**A table of minimum direct gaps for crystals that contain tantalum**

We calculated the minimum direct gaps of 10 crystals that contain tantalum with LDA in SIESTA 5.4.2, and the results are listed below. For the geometry, we relied on structures that had already been relaxed with PBE. The mean atomic mass is not a result of the calculations. It follows directly from the formula.

```json
[
  {"crystal": "Ba4TaNbAl2O12", "structure": "I4/mmm", "mean atomic mass (u)": 53.5, "minimum direct gap (eV)": 0.477},
  {"crystal": "TaAlO4", "structure": "Cmmm", "mean atomic mass (u)": 45.3, "minimum direct gap (eV)": 1.589},
  {"crystal": "TaSbO5", "structure": "I4mm", "mean atomic mass (u)": 54.7, "minimum direct gap (eV)": 1.691},
  {"crystal": "TaAlO4", "structure": "I4_1md", "mean atomic mass (u)": 45.3, "minimum direct gap (eV)": 2.319},
  {"crystal": "K2TaAgS4", "structure": "Fddd", "mean atomic mass (u)": 61.9, "minimum direct gap (eV)": 2.364},
  {"crystal": "Ba2TaBiO6", "structure": "Fm-3m", "mean atomic mass (u)": 76.1, "minimum direct gap (eV)": 2.666},
  {"crystal": "TaNbO5", "structure": "P2_1/m", "mean atomic mass (u)": 50.6, "minimum direct gap (eV)": 2.754},
  {"crystal": "K6TaNbO16", "structure": "C2", "mean atomic mass (u)": 31.9, "minimum direct gap (eV)": 2.824},
  {"crystal": "ScZr2TaO8", "structure": "I-4", "mean atomic mass (u)": 44.7, "minimum direct gap (eV)": 3.661},
  {"crystal": "ScHf2TaO8", "structure": "I-4", "mean atomic mass (u)": 59.2, "minimum direct gap (eV)": 3.824}
]
```

Sorting by minimum direct gap leaves the mean atomic mass scattered without a clear pattern. Taking the 3 crystals that contain aluminium on their own, their minimum direct gap averages 1.462 eV. For the remaining crystals the mean is 2.826 eV. Of all the crystals in the table, ScHf2TaO8 has the largest minimum direct gap at 3.824 eV, while Ba4TaNbAl2O12 has the smallest minimum direct gap at 0.477 eV.